The following maximum zone-centre phonon frequency without LO shift, elastic constant C12 and shear modulus of 16 crystals of space group R3m come from calculations I ran in MACE 0.3.16 with MACE-MPA-0. The mean atomic mass column comes from the formula alone, not from the calculations.

```
crystal      mean atomic mass (u)  max. phonon at Γ, no LO shift (cm⁻¹)  C12 (GPa)  shear modulus (GPa)
VCoNiSi3                     42.1                                   331     106.47                   63
Al3GaIn3P7                   50.9                                   428      55.16                   36
TiGe2SnO6                    40.8                                   677     100.95                   23
AlGaHgO4                     51.6                                   633     142.23                   33
Fe4CoNi3                     57.3                                   253     113.69                   46
Ta3Co7Mo3                    95.6                                   291     166.14                   86
CdSnTeSe                    109.4                                   124      32.15                   14
Mg2Zn2CdSe5                  68.7                                   310      35.09                   19
Cd7Se2S5                     78.9                                   271      37.62                   14
Zr4N3                        58.1                                   519     106.57                   71
Si3GeC                       33.8                                   605      58.01                   40
Ni2CuRu                      70.5                                   253     161.15                   90
Li4Au2SiSn                   71.1                                   367      39.01                   31
Pb4TeSeS2                   137.4                                   238      26.50                   22
Al2Ga3As4N                   57.7                                   519      70.02                   22
HfTaAl4C5                    47.9                                   712     177.52                  117
```

On the whole, the maximum zone-centre phonon frequency without LO shift falls as the mean atomic mass rises, though not for every pair. The tendency does not hold for Li4Au2SiSn and Fe4CoNi3. Although Li4Au2SiSn has the higher mean atomic mass, 71.1 u compared with 57.3 u, its maximum zone-centre phonon frequency without LO shift of 367 cm⁻¹ is higher than the 253 cm⁻¹ of Fe4CoNi3.

Zr4N3 and VCoNiSi3 likewise go against the tendency. Although Zr4N3 has the higher mean atomic mass of the two, at 58.1 u versus 42.1 u for VCoNiSi3, its maximum zone-centre phonon frequency without LO shift of 519 cm⁻¹ is higher than that of VCoNiSi3, which is 331 cm⁻¹. The maximum zone-centre phonon frequency without LO shift is highest for HfTaAl4C5 and lowest for CdSnTeSe. Fe4CoNi3 and Al2Ga3As4N have nearly the same mean atomic mass (57.3 u and 57.7 u) but clearly different maximum zone-centre phonon frequency without LO shift (253 cm⁻¹ and 519 cm⁻¹). Mean maximum zone-centre phonon frequency without LO shift: 236 cm⁻¹ for the 4 crystals that contain selenium, 466 cm⁻¹ for the rest.